This table brings together 6 crystals of space group P4/mmm and reports their density of states near the Fermi level and Fermi velocity, which we compute with PBEsol in FLEUR MaX-R8.1. The structures we use had previously been relaxed with a different method, r2SCAN. The mean atomic mass does not come from the calculations but follows directly from the formula.

```
crystal	DOS within 0.2 eV of the Fermi level (states/eV per atom)	mean atomic mass (u)	mean Fermi velocity (×10⁵ m/s)
GaHgRe2	0.92	161	4.52
InAuPd2	0.19	131	6.17
AlGaIr2	0.40	120	3.45
CdCu	0.26	88	13.71
Ti2CuRu	0.97	65	2.63
FeNi	0.65	57	4.47
```

CdCu has the highest Fermi velocity in the table, 13.71 ×10⁵ m/s, and Ti2CuRu the lowest, 2.63 ×10⁵ m/s. As a rule, the crystals with the higher density of states near the Fermi level show the lower Fermi velocity. One exception involves GaHgRe2 and AlGaIr2. Although GaHgRe2 has the higher density of states near the Fermi level, with 0.92 states/eV per atom against 0.40 states/eV per atom, its Fermi velocity of 4.52 ×10⁵ m/s is higher than that of AlGaIr2, 3.45 ×10⁵ m/s.